The table lists the work function and density of states near the Fermi level of 13 films with (100) faces, calculated with r2SCAN in the unnamed plane-wave code. The geometries had been relaxed with a different method, PBEsol, prior to these calculations.

<table>
<tr><th>crystal</th><th>crystal structure</th><th>film</th><th>work function (eV)</th><th>DOS within 0.2 eV of the Fermi level (states/eV per atom)</th></tr>
<tr><td>TaNbSe8(100)</td><td>P422</td><td>11.8 Å</td><td>5.43</td><td>0.37</td></tr>
<tr><td>NiPtSiGe(100)</td><td>Pmn2_1</td><td>3.5 Å</td><td>4.94</td><td>0.62</td></tr>
<tr><td>FeNi(100)</td><td>C2/m</td><td>4.1 Å</td><td>4.92</td><td>0.88</td></tr>
<tr><td>NiPtMo(100)</td><td>Imm2</td><td>4.0 Å</td><td>4.87</td><td>1.11</td></tr>
<tr><td>NiPd2IrGe2(100)</td><td>P4/nmm</td><td>5.6 Å</td><td>4.80</td><td>0.51</td></tr>
<tr><td>TiSiGe(100)</td><td>Fdd2</td><td>4.9 Å</td><td>4.75</td><td>0.46</td></tr>
<tr><td>VWO4(100)</td><td>Cmmm</td><td>6.6 Å</td><td>4.69</td><td>0.34</td></tr>
<tr><td>FeCo2Ni2(100)</td><td>C2/m</td><td>14.2 Å</td><td>4.58</td><td>0.91</td></tr>
<tr><td>TiWO4(100)</td><td>I-4m2</td><td>5.8 Å</td><td>4.20</td><td>0.41</td></tr>
<tr><td>Ta5Nb2W5Mo3(100)</td><td>–</td><td>8 Å, Nb at the surface</td><td>3.96</td><td>1.01</td></tr>
<tr><td>AlCu(100)</td><td>C2/m</td><td>18.7 Å</td><td>3.95</td><td>0.23</td></tr>
<tr><td>MgNi2P(100)</td><td>Pnma</td><td>9.6 Å</td><td>3.44</td><td>0.38</td></tr>
<tr><td>Zr2Ga(100)</td><td>I4/mcm</td><td>13.2 Å</td><td>3.07</td><td>0.86</td></tr>
</table>

Comparing density of states near the Fermi level with work function for these crystals gave no clear tendency in either direction. Of all entries, the work function of TaNbSe8(100) was largest (5.43 eV), and that of Zr2Ga(100) was smallest (3.07 eV).